Density and density of states near the Fermi level of crystals of space group P4/nmm, calculated values

We report the density and density of states near the Fermi level of 7 crystals of space group P4/nmm. Each value was calculated with LDA, as implemented in GPAW.

\begin{tabular}{lrr}
\hline
crystal & density (g/cm³) & DOS within 0.2 eV of the Fermi level (states/eV per atom) \\
\hline
CuSn & 8.487 & 0.4 \\
PdRuGe & 10.577 & 1.2 \\
Ta2Cu3 & 13.539 & 0.7 \\
TaWN & 17.492 & 0.2 \\
TaMoN & 13.566 & 0.2 \\
CaZnBeGe2 & 5.281 & 0.2 \\
Cu3Mo2 & 10.085 & 0.6 \\
\hline
\end{tabular}

Values of the density lie between 5.281 g/cm³, for CaZnBeGe2, and 17.492 g/cm³, for TaWN. No systematic trend connects the density of states near the Fermi level with the density in the table. The 3 crystals that contain tantalum have a mean density of 14.866 g/cm³, compared with 8.607 g/cm³ for the others.